A table of density of states near the Fermi level and substitution energy for rhenium-doped crystals

In the table that follows, each of 11 rhenium-doped crystals is listed with its density of states near the Fermi level and substitution energy, as calculated in VASP with PBEsol.

| crystal | crystal structure | defect | DOS within 0.4 eV of the Fermi level (states/eV per atom) | substitution energy (eV) |
|---|---|---|---|---|
| IrO2 | P4_2/mnm | Re-doped, cell of 24 atoms | 0.5 | -1.66 |
| Nb3W | Pmmm | Re-doped, −0.8% biaxial strain in the (100) plane, cell of 32 atoms | 0.9 | -0.79 |
| ZrHfWMo3 | R3m | Re-doped, cell of 24 atoms | 0.5 | -0.47 |
| HfMo2 | cubic Laves | Re-doped, cell of 24 atoms | 0.6 | -0.44 |
| NbSi2 | I4/mmm | Re-doped, cell of 27 atoms | 0.3 | -0.17 |
| WSi2 | I4/mmm | Re-doped, cell of 27 atoms | 0.1 | 0.24 |
| CoWP | Pnma | Re-doped, cell of 24 atoms | 0.6 | 0.33 |
| MoSiGe | I4mm | Re-doped, cell of 27 atoms | 0.2 | 0.69 |
| Ir3W | P6_3/mmc | Re-doped, cell of 24 atoms | 0.6 | 0.95 |
| Fe2MoB4 | Immm | Re-doped, cell of 35 atoms | 0.5 | 1.23 |
| NbSbTe4 | P2/m | Re-doped, cell of 24 atoms | 0.5 | 1.66 |

The substitution energy is highest for Re-doped NbSbTe4, at 1.66 eV, and lowest for Re-doped IrO2, at -1.66 eV. If we compare the substitution energy with the density of states near the Fermi level, no clear pattern emerges from these crystals. In what follows the defects are neutral, and the energies assume that atoms are exchanged with the pure elements.